The table below lists the density and lattice parameter a of 9 crystals of space group Pm-3m that contain nitrogen, all calculated with PBEsol in GPAW 26.7.0.

```json
[
  {"crystal": "AlIn3N4", "density (g/cm³)": 7.62, "a (Å)": 4.533},
  {"crystal": "Hf3NbN4", "density (g/cm³)": 12.68, "a (Å)": 4.475},
  {"crystal": "Ti3NbN4", "density (g/cm³)": 6.29, "a (Å)": 4.258},
  {"crystal": "Nb4N", "density (g/cm³)": 8.35, "a (Å)": 4.249},
  {"crystal": "Zn3SbN", "density (g/cm³)": 7.31, "a (Å)": 4.225},
  {"crystal": "Ti3AlN", "density (g/cm³)": 4.48, "a (Å)": 4.091},
  {"crystal": "RhRu3N", "density (g/cm³)": 11.32, "a (Å)": 3.950},
  {"crystal": "Al3RhN", "density (g/cm³)": 5.40, "a (Å)": 3.933},
  {"crystal": "Fe3NiN", "density (g/cm³)": 7.69, "a (Å)": 3.730}
]
```

The lattice parameter a is largest for AlIn3N4, at 4.533 Å, and smallest for Fe3NiN, at 3.730 Å. There is no obvious connection between the density and the lattice parameter a across these crystals. The 3 crystals that contain niobium have a mean lattice parameter a of 4.327 Å, against 4.077 Å for the rest.